We run VASP 6.6.1 with PBEsol on 12 crystals that contain yttrium and report their calculated longitudinal speed of sound, mean nearest-neighbour distance and shear modulus in the table.

```
crystal       structure  longitudinal speed of sound (km/s)  mean nearest-neighbour distance (Å)  shear modulus (GPa)
Y2CdHg           P4/mmm                               3.599                                 3.18                 27.9
Y2InCu           P4/mmm                               4.227                                 3.12                 32.6
YInAg2          Heusler                               3.864                                 2.98                 28.5
La3YSe4           Pm-3m                               4.402                                 2.97                 34.2
CaY2Se4            P2/m                               4.266                                 2.83                 29.7
YNiSb      half-Heusler                               5.031                                 2.72                 61.9
Na3CaYS4          P-43m                               5.071                                 2.68                 11.7
Y3MgO             Pm-3m                               5.490                                 2.59                 50.5
YScIn2N4           P2/m                               6.750                                 2.30                 97.9
YSc3In2N6          Pmmm                               7.604                                 2.28                119.9
Y2Sc3N5            Immm                               8.635                                 2.27                142.2
YAl2GaN4             Pm                               7.440                                 1.93                 64.3
```

Of all entries, Y2CdHg has the largest mean nearest-neighbour distance, at 3.18 Å, and YAl2GaN4 has the smallest, at 1.93 Å. A higher longitudinal speed of sound tends to go with a smaller mean nearest-neighbour distance in this set. One exception involves Y2InCu and YInAg2. The longitudinal speed of sound of Y2InCu is higher (4.227 km/s against 3.864 km/s), but its mean nearest-neighbour distance is larger (3.12 Å against 2.98 Å).